I calculated the band gaps of 11 crystals of space group I4_1/amd that contain oxygen with r2SCAN in VASP and list the results in the table below. Before these calculations, I relaxed the crystal structures with a different method, PBEsol. The mean atomic mass is taken from the formula of each crystal and does not come from the computations.

```
crystal  band gap (eV)  mean atomic mass (u)
NbO2              0.00                    42
VO2               0.00                    28
V2ZnO4            0.00                    33
Li2ZnO4           0.00                    20
EuVO4             0.00                    44
ScSbO4            2.65                    38
LaVO4             3.37                    42
ScNO4             3.88                    20
ScAsO4            4.34                    31
ZrO2              4.53                    41
ScPO4             5.31                    23
```

I find no clear relation between the mean atomic mass and the band gap in this set. Along the series ScNO4 3.88 eV, ScPO4 5.31 eV, ScAsO4 4.34 eV, ScSbO4 2.65 eV, the band gap does not change in one direction throughout. Averaged over the 4 crystals that contain scandium, the band gap is 4.04 eV. The remaining crystals average 1.13 eV.